Computed effective electron mass, effective hole mass and minimum direct gap of crystals of three elements

The table lists the effective electron mass, effective hole mass and minimum direct gap of 7 crystals of three elements. All values were calculated with PBE in ABINIT 10.8.3. The structures used here come from an earlier relaxation with PBEsol.

```
crystal  structure  electron mass (mₑ)  hole mass (mₑ)  minimum direct gap (eV)
ZnHgS2       P-4m2                0.08           0.190                     0.59
Al2SbAs      P-4m2                0.13           0.190                     0.71
ZnSiN2         R3m                0.23           0.594                     0.74
AlGa2P3       P3m1                0.37           0.249                     1.96
Al2AsP         R3m                0.32           0.285                     2.23
Ca3PF3       Pm-3m                0.65           0.481                     2.23
Ca3PH3       Pm-3m                0.69           1.587                     2.73
```

The largest minimum direct gap belongs to Ca3PH3 (2.73 eV). The smallest minimum direct gap belongs to ZnHgS2 (0.59 eV). The table shows a trend. Where the minimum direct gap is larger, the effective electron mass is mostly larger. Al2AsP is an exception. Its minimum direct gap is larger than that of AlGa2P3 (2.23 eV against 1.96 eV). Yet its effective electron mass is smaller: 0.32 mₑ against 0.37 mₑ. Of the crystals listed, 4 contain phosphorus. On average their minimum direct gap is 2.29 eV. The other crystals average 0.68 eV.